## Films with (0001) faces, with mean nearest-neighbour distance and surface energy

This table holds calculated mean nearest-neighbour distance and surface energy for 13 films with (0001) faces. The method is PET-OMat-S, and the program is UPET.

| crystal | crystal structure | film | mean nearest-neighbour distance (Å) | surface energy (J/m²) |
|---|---|---|---|---|
| Sc(0001) | hcp | 20.3 Å | 3.167 | 1.1 |
| LiMg2(0001) | P6_3/mmc | 15.1 Å | 3.063 | 0.6 |
| Li(0001) | hcp | 20.0 Å | 3.004 | 0.5 |
| Ag(0001) | R-3m | 14.2 Å | 2.929 | 0.7 |
| Li3Al2(0001) | R-3m | 14.1 Å | 2.673 | 1.8 |
| Cu2Sn3(0001) | P6_3/mmc | 18.8 Å | 2.667 | 0.6 |
| Tc(0001) | hcp | 17.6 Å | 2.614 | 2.2 |
| NbSi2(0001) | P6_222 | 10.9 Å | 2.570 | 1.9 |
| Ga(0001) | R-3m | 6.1 Å | 2.533 | 0.4 |
| Ga3Ni2(0001) | P-3m1 | 4.9 Å | 2.496 | 1.2 |
| Ni(0001) | hcp | 6.0 Å | 2.462 | 2.0 |
| Ga2O3(0001) | R-3c | 4.5 Å | 1.846 | 1.0 |
| GeO2(0001) | P3_121 | 9.5 Å | 1.756 | 0.5 |

- The surface energy ranges from 0.4 J/m² for Ga(0001) up to 2.2 J/m² for Tc(0001).
- In this table the mean nearest-neighbour distance and the surface energy show no clear relation.
- The mean nearest-neighbour distance of Ga3Ni2(0001) is 2.496 Å, that of Ni(0001) 2.462 Å, close to each other. Yet the surface energy is 1.2 J/m² for Ga3Ni2(0001) and 2.0 J/m² for Ni(0001).